Ran 8 crystals that contain oxygen in UPET with PET-OMAD-S+D3(BJ). The table lists the resulting volume per atom and density. Mean atomic mass was taken from the chemical formula. No calculation involved.

| crystal | structure | volume per atom (Å³) | density (g/cm³) | mean atomic mass (u) |
|---|---|---|---|---|
| Li8SiSnO8 | Amm2 | 9.37 | 3.252 | 18.35 |
| Li4AlGa3O8 | P1 | 10.31 | 3.943 | 24.49 |
| ZrSiO4 | Cmmm | 10.14 | 5.003 | 30.55 |
| ZnO | wurtzite | 11.60 | 5.825 | 40.69 |
| Li2BiAsO6 | R3 | 10.64 | 6.146 | 39.38 |
| GaInO3 | R3c | 10.87 | 7.105 | 46.51 |
| HfSiO4 | Cmmm | 9.98 | 7.501 | 45.10 |
| SnPbO3 | Imma | 13.23 | 9.384 | 74.78 |

Most crystals here follow one pattern. The higher the density, the higher the mean atomic mass. A few break it. Compare Li2BiAsO6 and ZnO. Li2BiAsO6 has the higher density, 6.146 g/cm³ against 5.825 g/cm³. But its mean atomic mass is lower, 39.38 u against 40.69 u. Why is ZnO less dense than Li2BiAsO6, with heavier atoms? The volume per atom is 11.60 Å³ for ZnO and 10.64 Å³ for Li2BiAsO6. Density is mean atomic mass divided by volume per atom. The extra volume outweighs the extra mass. 3 crystals contain lithium. Their mean density is 4.447 g/cm³. The others average 6.964 g/cm³. The density of SnPbO3 is the highest here, 9.384 g/cm³. That of Li8SiSnO8 is the lowest, 3.252 g/cm³.